## Values of formation energy, lattice parameter a and density for crystals of the Cu3Au type that contain cobalt

Each row of the table is one of 15 crystals of the Cu3Au type that contain cobalt. The columns hold formation energy, lattice parameter a and density, and these were computed in MACE with MACE-MPA-0.

```
crystal  formation energy (eV/atom)  a (Å)  density (g/cm³)
CoW3                          0.243   3.88           17.302
CoAu3                         0.230   4.05           16.299
Co3Pt                        -0.056   3.66           12.588
Co3Au                         0.191   3.70           12.235
TaCo3                        -0.238   3.65           12.179
CoRh3                         0.052   3.79           11.205
Co3Tc                         0.117   3.59            9.869
Co3Ru                         0.151   3.61            9.831
CoAg3                         0.350   4.04            9.631
Co3Ag                         0.377   3.70            9.356
NbCo3                        -0.149   3.65            9.206
Co3Cu                         0.133   3.55            8.927
CoNi3                         0.013   3.53            8.906
CoCu3                         0.158   3.61            8.843
VCo3                         -0.167   3.53            8.597
```

Most crystals with a higher density also have a larger lattice parameter a. This is a tendency, not a strict rule. Co3Pt and CoAg3 go against this tendency. Co3Pt has the higher density of the two (12.588 g/cm³ and 9.631 g/cm³), but its lattice parameter a of 3.66 Å is smaller than that of CoAg3, which is 4.04 Å.